The table lists the calculated mean nearest-neighbour distance, bulk modulus and Young's modulus of 16 crystals of three elements, obtained with MACE-MPA-0 in MACE 0.3.16. The column of mean atomic mass comes from the formula, not from the calculations.

```
crystal	mean nearest-neighbour distance (Å)	bulk modulus (GPa)	Young's modulus (GPa)	mean atomic mass (u)
Ti7CoCu8 (Pmm2)	2.5545	136.91	131.9	56.40
RuMoSi (half-Heusler)	2.5277	225.36	204.7	75.03
Lu2Si2O7 (C2/m)	1.7441	153.87	183.9	47.10
Ni2CuO3 (Cmmm)	2.1115	200.32	239.3	38.15
MnCd3O4 (Pm-3m)	2.3607	132.28	124.3	57.02
Ta4CBr (P4mm)	2.4726	116.88	122.3	135.95
Al8CoCu3 (C2)	2.4818	110.61	106.9	38.79
SnPb3Te4 (Cmmm)	3.2466	38.14	51.8	156.34
CoPdGe2 (P2_1)	2.4094	95.62	94.9	77.65
Si11Sn3C2 (Cm)	2.1961	65.58	74.4	43.07
HfRuSi (half-Heusler)	2.6107	148.17	126.9	102.55
SnPb4S5 (C2/m)	2.9648	50.38	62.6	110.78
Ti5V3Cr16 (P-43m)	2.5409	184.88	157.4	51.00
FePt2Mo (Pmmm)	2.7096	253.11	310.1	135.49
TiNbMo2 (P2/m)	2.7271	211.56	171.4	83.17
GaPO4 (I-4)	1.5957	23.86	48.2	27.45
```

FePt2Mo has the highest bulk modulus in the table (253.11 GPa), and GaPO4 has the lowest bulk modulus (23.86 GPa). The crystals with a higher bulk modulus mostly also have a higher Young's modulus. One exception is RuMoSi, whose bulk modulus (225.36 GPa) is higher than that of Ni2CuO3 (200.32 GPa) while its Young's modulus (204.7 GPa) is lower than that of Ni2CuO3 (239.3 GPa). Averaged over the 3 crystals that contain molybdenum, the bulk modulus is 230.01 GPa. The remaining crystals average 112.12 GPa.